# Films that contain lead: mean nearest-neighbour distance, surface energy and band gap

In this exercise we examine 13 films that contain lead. The table reports their mean nearest-neighbour distance, surface energy and band gap, each calculated with PBE as implemented in VASP.

```json
[
  {"crystal": "Si2Ge3Pb(100)", "crystal structure": "I-4m2", "film": "8.2 Å", "mean nearest-neighbour distance (Å)": 2.535, "surface energy (J/m²)": 0.70, "band gap (eV)": 0.0},
  {"crystal": "MgPbO2(100)", "crystal structure": "P4/nmm", "film": "4.8 Å", "mean nearest-neighbour distance (Å)": 2.057, "surface energy (J/m²)": 1.04, "band gap (eV)": 0.0},
  {"crystal": "GaIr2Pb(11-20)", "crystal structure": "P-6m2", "film": "5.9 Å", "mean nearest-neighbour distance (Å)": 2.584, "surface energy (J/m²)": 1.19, "band gap (eV)": 0.0},
  {"crystal": "Sr2Ag2PbAs(11-20)", "crystal structure": "P-6m2", "film": "9.4 Å", "mean nearest-neighbour distance (Å)": 2.867, "surface energy (J/m²)": 0.61, "band gap (eV)": 0.0},
  {"crystal": "PdPb2(101)", "crystal structure": "I4/mcm", "film": "4.5 Å", "mean nearest-neighbour distance (Å)": 2.818, "surface energy (J/m²)": 0.48, "band gap (eV)": 0.0},
  {"crystal": "SiPb(10-10)", "crystal structure": "wurtzite", "film": "3.8 Å", "mean nearest-neighbour distance (Å)": 2.684, "surface energy (J/m²)": 0.44, "band gap (eV)": 0.6},
  {"crystal": "Pb2SeS(110)", "crystal structure": "P4/mmm", "film": "9.2 Å", "mean nearest-neighbour distance (Å)": 2.948, "surface energy (J/m²)": 0.23, "band gap (eV)": 0.8},
  {"crystal": "PbTe(110)", "crystal structure": "rock salt", "film": "18.6 Å", "mean nearest-neighbour distance (Å)": 3.119, "surface energy (J/m²)": 0.26, "band gap (eV)": 0.8},
  {"crystal": "Si3Pb2C5(100)", "crystal structure": "C2", "film": "15.0 Å", "mean nearest-neighbour distance (Å)": 1.932, "surface energy (J/m²)": 1.30, "band gap (eV)": 0.9},
  {"crystal": "CdPbTe2(100)", "crystal structure": "Pmn2_1", "film": "4.6 Å", "mean nearest-neighbour distance (Å)": 2.988, "surface energy (J/m²)": 0.11, "band gap (eV)": 1.0},
  {"crystal": "PbS(001)", "crystal structure": "rock salt", "film": "11.8 Å", "mean nearest-neighbour distance (Å)": 2.754, "surface energy (J/m²)": 0.15, "band gap (eV)": 1.3},
  {"crystal": "SnPb2SeS2(11-20)", "crystal structure": "P3m1", "film": "4.3 Å", "mean nearest-neighbour distance (Å)": 2.713, "surface energy (J/m²)": 0.14, "band gap (eV)": 1.4},
  {"crystal": "MgPbSeS(11-20)", "crystal structure": "R3m", "film": "4.0 Å", "mean nearest-neighbour distance (Å)": 2.543, "surface energy (J/m²)": 0.19, "band gap (eV)": 2.5}
]
```

In most cases, the crystals whose surface energy is higher are those whose band gap is smaller. The tendency does not hold in every case. Compare Si3Pb2C5(100) and PdPb2(101): the former has the higher surface energy (1.30 J/m² against 0.48 J/m²), but its band gap is larger (0.9 eV against 0.0 eV). Grouping the table, we obtain a mean band gap of 1.5 eV for the 4 crystals that contain sulfur and of 0.4 eV for all others.